# Calculated maximum atomic spin moments for crystals of four elements

We calculate the maximum atomic spin moments of 13 crystals of four elements with PBEsol, running VASP 6.6.1, and collect the results in this table. Unlike the other columns, the mean atomic mass follows from the formula rather than from the calculations.

\begin{tabular}{lrrr}
\hline
crystal & structure & max. spin moment of an atom (μB) & mean atomic mass (u) \\
\hline
FeGe2Te2Se & P1 & 2.872 & 89 \\
Al2CoNiO6 & R3 & 0.873 & 27 \\
Co3CuAg2Ir6 & Pm & 1.350 & 134 \\
VIn2CS & P-6m2 & 0.567 & 65 \\
InFe2AgTe4 & I-42m & 2.802 & 106 \\
Ba2FeSnO6 & Pmmm & 3.210 & 55 \\
ZrHfTi2Se8 & Pmm2 & 0.400 & 83 \\
TiMnCo4Sn2 & P4/nmm & 3.255 & 72 \\
Fe4TeSeO12 & Cmmm & 1.231 & 35 \\
Cd2Co3Ni3N2 & P4mm & 1.075 & 61 \\
ScMn2InO6 & P-3m1 & 3.371 & 37 \\
Fe5Ni4AgPt2 & Pmm2 & 2.798 & 84 \\
ZnCr4FeS8 & F-43m & 3.051 & 42 \\
\hline
\end{tabular}

ScMn2InO6 has the largest maximum atomic spin moment in the table, at 3.371 μB, and ZrHfTi2Se8 has the smallest, at 0.400 μB. The maximum atomic spin moment and the mean atomic mass show no clear relation in this table. The 6 crystals that contain iron have a mean maximum atomic spin moment of 2.661 μB. The others average 1.556 μB.